**Volume per atom, bulk modulus and shear modulus of crystals of space group C2/c**

This table holds 7 crystals of space group C2/c. Each row gives the volume per atom, bulk modulus and shear modulus, calculated with EAM in LAMMPS.

| crystal | volume per atom (Å³) | bulk modulus (GPa) | shear modulus (GPa) |
|---|---|---|---|
| TaW2Mo | 16.264 | 266 | 123 |
| TiTa2W | 17.270 | 186 | 75 |
| NiPd3 | 14.015 | 183 | 51 |
| Ni2Pd | 12.412 | 148 | 49 |
| Fe2Pd | 12.816 | 158 | 45 |
| AgAuPt | 15.823 | 178 | 41 |
| AlCuAg2 | 15.787 | 122 | 39 |

The volume per atom of TiTa2W is 17.270 Å³. This is the largest value here. The smallest value belongs to Ni2Pd, at 12.412 Å³. Crystals with a higher bulk modulus mostly have a larger volume per atom as well. AlCuAg2 has a bulk modulus of 122 GPa and a volume per atom of 15.787 Å³. Fe2Pd has a higher bulk modulus, 158 GPa. Its volume per atom, 12.816 Å³, is nonetheless smaller. This pair goes against the trend. Group the crystals. Those that contain palladium (3 of them) average 13.081 Å³ in volume per atom. The remaining ones average 16.286 Å³.